# Electron affinity, mean nearest-neighbour distance and band gap of films with (001) faces

Calculations with HSE06 in the unnamed plane-wave code gave the electron affinity, mean nearest-neighbour distance and band gap of 11 films with (001) faces shown in the table.

| crystal | crystal structure | film | electron affinity (eV) | mean nearest-neighbour distance (Å) | band gap (eV) |
|---|---|---|---|---|---|
| SiO2(001) | rutile | 9.4 Å | 3.36 | 1.71 | 4.5 |
| ScVO4(001) | I4_1/a | 13.2 Å | 4.82 | 1.78 | 4.1 |
| SrCoGe2O6(001) | C2/c | 10.5 Å | 2.49 | 1.84 | 3.7 |
| Li2O(001) | Pnma | 5.8 Å | 0.89 | 1.85 | 3.6 |
| Sr5TeSe4(001) | I4/m | 12.6 Å | 2.04 | 3.11 | 3.0 |
| CuWO4(001) | P2/c | 10.0 Å | 5.70 | 1.82 | 3.0 |
| Ag2SeO4(001) | Fddd | 15.7 Å | 4.86 | 1.85 | 2.5 |
| Bi2SO2(001) | Pnnm | 7.6 Å | 2.96 | 2.25 | 2.5 |
| BaTiS4(001) | C2/c | 13.9 Å | 3.50 | 2.31 | 2.3 |
| Sr3SiO(001) | Pnma | 7.0 Å | 1.60 | 2.59 | 0.5 |
| LaAs2(001) | P2_1/c | 5.1 Å | 3.07 | 2.66 | 0.4 |

Among the crystals listed, band gap is largest for SiO2(001) and smallest for LaAs2(001), with 4.5 eV and 0.4 eV respectively. In most cases, the larger the mean nearest-neighbour distance, the smaller the band gap. The tendency does not hold for Sr5TeSe4(001) compared with BaTiS4(001). Although Sr5TeSe4(001) has the larger mean nearest-neighbour distance (3.11 Å, against 2.31 Å for BaTiS4(001)), its band gap of 3.0 eV is larger than the 2.3 eV of BaTiS4(001). Crystals that contain oxygen (8 entries) have a mean band gap of 3.0 eV, the others one of 1.9 eV.